**Crystals of two elements: mean nearest-neighbour distance, shear modulus and bulk modulus**

For 13 crystals of two elements the table gives mean nearest-neighbour distance, shear modulus and bulk modulus. The numbers were calculated with rev-vdW-DF2, run in CP2K 2026.2.

| crystal | mean nearest-neighbour distance (Å) | shear modulus (GPa) | bulk modulus (GPa) |
|---|---|---|---|
| LuAl3 (Cu3Au type) | 2.9503 | 64.7 | 81 |
| PtGe2 (Pnnm) | 2.5356 | 48.7 | 106 |
| SnC (zinc blende) | 2.2135 | 85.4 | 114 |
| AgCl (zinc blende) | 2.5980 | 0.5 | 34 |
| CdS (rock salt) | 2.7540 | 35.8 | 74 |
| Rb2O (antifluorite) | 2.9402 | 9.7 | 26 |
| GeO2 (rutile) | 1.9063 | 128.6 | 201 |
| RuSb2 (Pnnm) | 2.6689 | 75.1 | 111 |
| RuBi2 (Pnnm) | 2.7650 | 53.8 | 91 |
| GaN (rock salt) | 2.1384 | 143.8 | 207 |
| TaB2 (P6/mmm) | 1.9983 | 197.6 | 305 |
| Ag3Au (Cu3Au type) | 2.9098 | 32.2 | 115 |
| HgCl (I4/mmm) | 2.4930 | 7.5 | 22 |

Looking at shear modulus, the range runs from 0.5 GPa for AgCl up to 197.6 GPa for TaB2. On the whole, the crystals with a higher bulk modulus are also the ones with a higher shear modulus. Take Ag3Au and LuAl3: the bulk modulus is higher for Ag3Au (115 GPa against 81 GPa), but the shear modulus is lower (32.2 GPa against 64.7 GPa).